### Crystals with the fcc structure: calculated lattice parameter a and density

The table below collects the calculated lattice parameter a and density of 11 crystals with the fcc structure, obtained with r2SCAN in VASP 6.6.1.

| crystal | a (Å) | density (g/cm³) |
|---|---|---|
| Bi | 5.00 | 11.1 |
| Tl | 4.93 | 11.3 |
| Sb | 4.76 | 7.4 |
| Br | 4.69 | 5.1 |
| Hf | 4.47 | 13.3 |
| Cl | 4.36 | 2.9 |
| Se | 4.34 | 6.5 |
| Ge | 4.24 | 6.3 |
| Ag | 4.10 | 10.4 |
| S | 4.01 | 3.3 |
| Pd | 3.91 | 11.8 |

At the top of the range in lattice parameter a stands Bi with 5.00 Å, while Pd, with 3.91 Å, sits at the bottom. No clear connection between the lattice parameter a and the density appears in these data.